**Point defects in crystals that contain oxygen: change in volume per atom, substitution energy and distance to the site's neighbours**

For 8 point defects in crystals that contain oxygen we calculated the change in volume per atom, substitution energy and distance to the site's neighbours with PBE in VASP 6.6.1. The values are set out in the following table.

```
crystal    crystal structure                                                              defect  change in volume (%)  substitution energy (eV)  mean distance to neighbours (Å)
ZnBe3O4                 Amm2                                          Cl-doped, cell of 32 atoms                   6.4                      5.08                            2.192
MgZn2O3               P6_3mc                                          Ga-doped, cell of 36 atoms                   0.6                     −0.02                            1.915
NiO                     R-3m                                          Ga-doped, cell of 28 atoms                   1.3                     −1.18                            2.038
MgAlGaO4                Imma                                          Bi-doped, cell of 28 atoms                   6.6                      7.18                            2.236
Zr2TiSiO8              I-4m2                                          Bi-doped, cell of 48 atoms                   1.5                      8.16                            2.110
MgO                   I4/mmm  P-doped, −1.2% biaxial strain in the (001) plane, cell of 32 atoms                   4.3                      9.92                            2.318
AlCuSn2O6                 R3                                          Ga-doped, cell of 40 atoms                   1.2                      2.78                            2.044
SrNb2PbO6             P4/mmm                                           P-doped, cell of 30 atoms                   3.9                      3.89                            2.351
```

There is a general tendency for the change in volume per atom to be larger where the substitution energy is higher. Bi-doped Zr2TiSiO8 and Cl-doped ZnBe3O4 are an exception: the substitution energy of Bi-doped Zr2TiSiO8 is higher (8.16 eV against 5.08 eV), but its change in volume per atom of 1.5 % is smaller than that of Cl-doped ZnBe3O4 (6.4 %). The highest substitution energy belongs to P-doped MgO (9.92 eV) and the lowest to Ga-doped NiO (−1.18 eV).

Defect energies are given for neutral defects, with atoms exchanged with the pure elements.